**Fermi velocity, mean nearest-neighbour distance and formation energy across crystals of three elements**

For 9 crystals of three elements, we calculated the Fermi velocity, mean nearest-neighbour distance and formation energy with LDA in VASP, and the results are gathered in the table below.

<table>
<tr><th>crystal</th><th>structure</th><th>mean Fermi velocity (×10⁵ m/s)</th><th>mean nearest-neighbour distance (Å)</th><th>formation energy (eV/atom)</th></tr>
<tr><td>CaCuO2</td><td>P4/mmm</td><td>6.735</td><td>2.0292</td><td>-2.1527</td></tr>
<tr><td>HfTaN2</td><td>P-6m2</td><td>5.045</td><td>2.1947</td><td>-1.8246</td></tr>
<tr><td>TiVSi2</td><td>Pmm2</td><td>4.550</td><td>2.5552</td><td>-0.4819</td></tr>
<tr><td>ZrWSi2</td><td>Pmmm</td><td>5.428</td><td>2.6137</td><td>-0.2190</td></tr>
<tr><td>ErNiSb</td><td>half-Heusler</td><td>0.513</td><td>2.6834</td><td>-0.8461</td></tr>
<tr><td>NbWMo</td><td>Fmm2</td><td>8.284</td><td>2.7010</td><td>-0.0750</td></tr>
<tr><td>TiNbMo2</td><td>F-43m</td><td>5.540</td><td>2.7187</td><td>-0.0959</td></tr>
<tr><td>NbWMo2</td><td>F-43m</td><td>7.284</td><td>2.7297</td><td>-0.0795</td></tr>
<tr><td>Au2PtIr</td><td>P-6m2</td><td>3.078</td><td>2.7523</td><td>0.2531</td></tr>
</table>

For the Fermi velocity, the two extremes are NbWMo, at 8.284 ×10⁵ m/s, and ErNiSb, at 0.513 ×10⁵ m/s. For this set of crystals, the formation energy and the Fermi velocity vary without any clear link between them.